### Point defects in crystals that contain selenium, calculated maximum atomic spin moment and substitution energy

Logged here are 13 point defects in crystals that contain selenium with their maximum atomic spin moment and substitution energy, computed at the r2SCAN level using the unnamed plane-wave code.

```
crystal,crystal structure,defect,max. spin moment of an atom (μB),substitution energy (eV)
CdSe,wurtzite,"Cr-doped, cell of 36 atoms",3.651,1.002
PbSe,rock salt,"V-doped, cell of 32 atoms",2.732,0.222
Nb4VSe8,P6_3/mmc,"P-doped, cell of 26 atoms",1.909,1.315
InCuSe2,I-42d,"Rh-doped, cell of 32 atoms",1.255,1.530
Mg2CdSe3,Cc,"As-doped, cell of 36 atoms",0.421,2.883
MgSe,wurtzite,"Bi-doped, cell of 48 atoms",0.376,3.981
ZnCd6Se3S4,R3m,"Sb-doped, cell of 42 atoms",0.304,2.796
Ga2Se3,Cc,"Hg-doped, cell of 50 atoms",0.258,1.892
Zn5Se2S3,I-4m2,"Bi-doped, cell of 50 atoms",0.217,3.559
ZnAg2GeSe4,I-4,"Cl-doped, cell of 32 atoms",0.214,0.065
CaSeO4,I4_1/a,"F-doped, cell of 24 atoms",0.171,-0.658
ZnAlGaSe4,I-4,"Ge-doped, cell of 35 atoms",0.157,2.044
ScSiSe3,–,"Tl-doped, sheet, cell of 40 atoms",0.156,2.096
```

As far as this table goes, knowing the substitution energy of a crystal tells one little about its maximum atomic spin moment. Maximum atomic spin moment runs from 0.156 μB for Tl-doped ScSiSe3 up to 3.651 μB for Cr-doped CdSe. All defects are taken as neutral. Defect energies refer to exchange of atoms with the pure elements.